Below are 13 crystals that contain cobalt. Their maximum atomic spin moment and volume per atom come from calculations with r2SCAN in the unnamed code.

```json
[
  {"crystal": "Co3Cu5", "structure": "P-6m2", "max. spin moment of an atom (μB)": 1.9, "volume per atom (Å³)": 12.437},
  {"crystal": "Ga4Co6GeSn3", "structure": "C2", "max. spin moment of an atom (μB)": 0.9, "volume per atom (Å³)": 14.454},
  {"crystal": "CoNiPt2", "structure": "P4/mmm", "max. spin moment of an atom (μB)": 2.2, "volume per atom (Å³)": 13.315},
  {"crystal": "HfV3Co4", "structure": "Im-3m", "max. spin moment of an atom (μB)": 1.4, "volume per atom (Å³)": 13.029},
  {"crystal": "Co3PtRh2", "structure": "Cm", "max. spin moment of an atom (μB)": 2.2, "volume per atom (Å³)": 12.830},
  {"crystal": "SrCoGe2O6", "structure": "C2/c", "max. spin moment of an atom (μB)": 2.7, "volume per atom (Å³)": 12.546},
  {"crystal": "FeCoPt2", "structure": "Cmmm", "max. spin moment of an atom (μB)": 3.3, "volume per atom (Å³)": 13.649},
  {"crystal": "FeCoNi4Pt3", "structure": "Cm", "max. spin moment of an atom (μB)": 3.3, "volume per atom (Å³)": 12.497},
  {"crystal": "Al3Co8Si5", "structure": "P1", "max. spin moment of an atom (μB)": 0.7, "volume per atom (Å³)": 11.101},
  {"crystal": "Ga2Co3Sn2", "structure": "Immm", "max. spin moment of an atom (μB)": 0.9, "volume per atom (Å³)": 14.938},
  {"crystal": "MnGaCo2", "structure": "Heusler", "max. spin moment of an atom (μB)": 2.9, "volume per atom (Å³)": 11.433},
  {"crystal": "Fe7Co", "structure": "Fm-3m", "max. spin moment of an atom (μB)": 2.9, "volume per atom (Å³)": 11.929},
  {"crystal": "V2CoO4", "structure": "spinel", "max. spin moment of an atom (μB)": 2.5, "volume per atom (Å³)": 10.531}
]
```

The volume per atom is largest for Ga2Co3Sn2, at 14.938 Å³. It is smallest for V2CoO4, at 10.531 Å³. Looking at the maximum atomic spin moment and the volume per atom together, we find no clear relation between them. 3 crystals in the table contain gallium. Their mean volume per atom is 13.608 Å³. The other crystals have a mean volume per atom of 12.386 Å³. These calculations do not show whether all of these crystals can be made. Some of them exist only on paper.